The table below lists the outward shift of the neighbours and maximum shift of a host atom of 14 mercury vacancies. All values were calculated with Stillinger-Weber in LAMMPS.

| crystal | crystal structure | defect | mean outward shift of neighbours (Å) | max. shift of a host atom (Å) |
|---|---|---|---|---|
| CdHg2Se3 | P3m1 | Hg vacancy (site 1 of 2), cell of 23 atoms | −0.004 | 0.01 |
| Cd3HgSe4 | R3m | Hg vacancy, cell of 31 atoms | −0.008 | 0.01 |
| Hg6TeSe5 | P3m1 | Hg vacancy (site 5 of 6), cell of 35 atoms | 0.028 | 0.03 |
| Hg6Te3Se2S | P3m1 | Hg vacancy (site 6 of 6), cell of 35 atoms | 0.045 | 0.07 |
| Hg2TeSe | R3m | Hg vacancy (next to 3 Se and 1 Te), cell of 27 atoms | 0.081 | 0.13 |
| Zn2Hg2SeS3 | P3m1 | Hg vacancy (next to 1 S and 3 Se), cell of 31 atoms | −0.258 | 0.42 |
| Zn3Hg2Se3S2 | R3m | Hg vacancy (next to 1 S and 3 Se), cell of 29 atoms | −0.313 | 0.44 |
| ZnHg2S3 | P3m1 | Hg vacancy (site 1 of 2), cell of 23 atoms | −0.325 | 0.48 |
| HgZnTe2 | P3m1 | Hg vacancy, cell of 35 atoms | −0.535 | 0.54 |
| ZnCdHgSe3 | Imm2 | Hg vacancy, cell of 29 atoms | −0.526 | 0.54 |
| CdHg3Se4 | P-42m | Hg vacancy (site 2 of 2), −0.5% biaxial strain in the (001) plane, cell of 31 atoms | −0.565 | 0.57 |
| Cd3HgTe4 | Pm | Hg vacancy, cell of 31 atoms | −0.563 | 0.58 |
| HgCdTe2 | R3m | Hg vacancy (site 1 of 2), cell of 31 atoms | −0.575 | 0.60 |
| CdHg3Te4 | R3m | Hg vacancy (site 1 of 3), cell of 31 atoms | −0.577 | 0.60 |

A mean maximum shift of a host atom of 0.25 Å holds for the 9 crystals that contain selenium. The rest have a mean of 0.56 Å. Where the outward shift of the neighbours is larger, the maximum shift of a host atom is usually smaller. One exception is the Hg vacancy in Hg2TeSe. Its outward shift of the neighbours of 0.081 Å exceeds the −0.008 Å of the Hg vacancy in Cd3HgSe4, but its maximum shift of a host atom (0.13 Å) is larger than that of the Hg vacancy in Cd3HgSe4 (0.01 Å).